# Single layers and their band gap and electron affinity

The table lists the band gap and electron affinity of 6 single layers. All values were calculated with LDA in PySCF 2.15.1. The structures come from an earlier relaxation with PBE+D3(BJ).

| crystal | band gap (eV) | electron affinity (eV) |
|---|---|---|
| ZrBrN | 1.566 | 5.0 |
| GeS2 | 1.302 | 4.2 |
| PdPtS4 | 1.135 | 5.1 |
| BiSbTeSe2 | 0.821 | 4.9 |
| NiBr2 | 0.580 | 5.5 |
| As | 0.261 | 4.1 |

Knowing the band gap does not help to predict the electron affinity in this set. The band gap is largest for ZrBrN (1.566 eV) and smallest for As (0.261 eV).